The maximum shift of a host atom, outward shift of the neighbours and defect formation energy given here for 10 point defects in crystals that contain nitrogen were obtained by calculation, with PET-OMAD-S as the method and UPET 0.3.1 as the code.

| crystal | crystal structure | defect | max. shift of a host atom (Å) | mean outward shift of neighbours (Å) | defect formation energy (eV) |
|---|---|---|---|---|---|
| TaN | WC type | N vacancy, cell of 35 atoms | 0.02 | 0.00 | 4.18 |
| Hf3TiN4 | Pm-3m | Hf-on-Ti antisite, cell of 32 atoms | 0.02 | 0.01 | −0.04 |
| Zr2HfTiN4 | P4/mmm | Hf-on-Ti antisite, cell of 32 atoms | 0.02 | 0.01 | −0.25 |
| TaNb3N4 | Imm2 | N vacancy (next to 5 Nb and 1 Ta), cell of 31 atoms | 0.03 | −0.03 | 2.29 |
| AlGaAsN | P3m1 | Ga-on-Al antisite (4-fold site), cell of 32 atoms | 0.04 | 0.01 | 0.25 |
| TaW2Mo2N5 | P-6m2 | N vacancy (next to 6 W), cell of 39 atoms | 0.05 | −0.05 | 0.66 |
| YSc3InN5 | R3m | Y-on-Sc antisite (site 2 of 3), cell of 30 atoms | 0.08 | 0.07 | 0.55 |
| Nb2WCN2 | P3m1 | Nb vacancy (next to 3 C and 3 N), cell of 23 atoms | 0.10 | 0.07 | 3.88 |
| Ti2TaWN2 | P4mm | Ti vacancy (site 1 of 2), cell of 23 atoms | 0.10 | 0.07 | 2.68 |
| Zr3TiN4 | Pmmm | Ti vacancy, cell of 31 atoms | 0.14 | 0.10 | 3.27 |

The largest outward shift of the neighbours in this set belongs to the Ti vacancy in Zr3TiN4 (0.10 Å), and the smallest outward shift of the neighbours belongs to the N vacancy in TaW2Mo2N5 (−0.05 Å). For most pairs of crystals in the table, the one whose maximum shift of a host atom is larger also has the larger outward shift of the neighbours. The tendency does not hold for the N vacancy in TaW2Mo2N5 and the Hf-on-Ti antisite in Hf3TiN4. Here the crystal with the larger maximum shift of a host atom is the N vacancy in TaW2Mo2N5 (0.05 Å against 0.02 Å), but the outward shift of the neighbours of the N vacancy in TaW2Mo2N5 (−0.05 Å) is smaller than that of the Hf-on-Ti antisite in Hf3TiN4 (0.01 Å). For the 4 entries that contain tantalum, the outward shift of the neighbours averages 0.00 Å, compared with 0.05 Å for all other entries. All defects are treated as neutral, with energies given for atoms exchanged with the pure elements.